Calculations with LDA in GPAW 26.7.0 were carried out for 10 crystals of four elements, and the resulting density of states near the Fermi level, degree of spin polarisation near the Fermi level and net spin moment per atom are tabulated below. The geometries were taken from an earlier relaxation carried out with PBE. The mean atomic mass is not a result of the calculations but follows directly from the chemical formula.

```
crystal      structure  mean atomic mass (u)  DOS within 0.2 eV of the Fermi level (states/eV per atom)  degree of spin polarisation (%)  net moment per atom (μB)
Hf2CoPt3Si4      P-4m2                111.35                                                       0.63                              2.0                     0.023
TaNbMnMo3          R3m                102.77                                                       1.31                              7.7                     0.150
FeBiAsS         P4/nmm                 92.95                                                       0.69                             54.4                     0.431
Fe2Ni3Pd2Pt       Pmm2                 86.96                                                       0.86                             60.7                     1.115
Al4CoRhIr2      P4/mmm                 81.78                                                       0.32                              9.8                     0.034
TiAlCoIr          P4mm                 81.50                                                       0.91                              0.0                     0.030
Mn2CoCuSb2         R3m                 79.31                                                       0.29                             96.4                     1.333
Zr2HfVN4          Pmm2                 58.49                                                       0.50                             20.1                     0.100
MnCu2SnS4        I-42m                 53.62                                                       0.16                             20.8                     0.601
Li2MnCoAs2       P-4m2                 46.27                                                       0.73                             41.2                     0.207
```

A tendency can be seen in the table: where the degree of spin polarisation near the Fermi level is higher, the net spin moment per atom is usually larger too. Exceptions do occur. For Hf2CoPt3Si4, a degree of spin polarisation near the Fermi level of 2.0 % is found together with a net spin moment per atom of 0.023 μB, and for TiAlCoIr, a degree of spin polarisation near the Fermi level of 0.0 % together with a net spin moment per atom of 0.030 μB. Thus Hf2CoPt3Si4 has the higher degree of spin polarisation near the Fermi level, but its net spin moment per atom is smaller. At one end of the range lies Mn2CoCuSb2, whose degree of spin polarisation near the Fermi level of 96.4 % is the highest in the table. At the other end lies TiAlCoIr, with 0.0 %.